The table lists the formation energy, volume per atom and density of 9 crystals of three elements, calculated with PBEsol in Quantum ESPRESSO 7.5. Unlike the other columns, the mean atomic mass comes from the formula alone.

```
crystal	mean atomic mass (u)	formation energy (eV/atom)	volume per atom (Å³)	density (g/cm³)
La3CdHg2 (P-3m1)	155.1	-0.4708	28.44	9.053
CuAuSn2 (Pnnm)	124.5	-0.1400	20.46	10.104
Cd4CuRh (I422)	102.7	-0.0707	18.17	9.383
LiInO (C2/m)	45.9	-1.1024	16.23	4.699
Ag3SbO4 (P-43n)	63.7	-0.5065	14.96	7.068
HfTa3C2 (P6_3/mmc)	124.2	-0.5101	14.07	14.662
Co2Rh2Ru (I4/mmm)	85.0	0.0627	12.37	11.407
Ta5NbC6 (Pmmm)	89.1	-0.6755	10.95	13.522
BeCo2Si (Heusler)	38.7	-0.6454	9.34	6.890
```

The volume per atom mostly rises with the mean atomic mass: a higher mean atomic mass tends to mean a larger volume per atom. Exceptions exist. For Ta5NbC6, the mean atomic mass is 89.1 u and the volume per atom 10.95 Å³, for LiInO they are 45.9 u and 16.23 Å³, so the mean atomic mass of Ta5NbC6 is higher while its volume per atom is smaller. La3CdHg2 has the largest volume per atom, 28.44 Å³, and BeCo2Si the smallest, 9.34 Å³.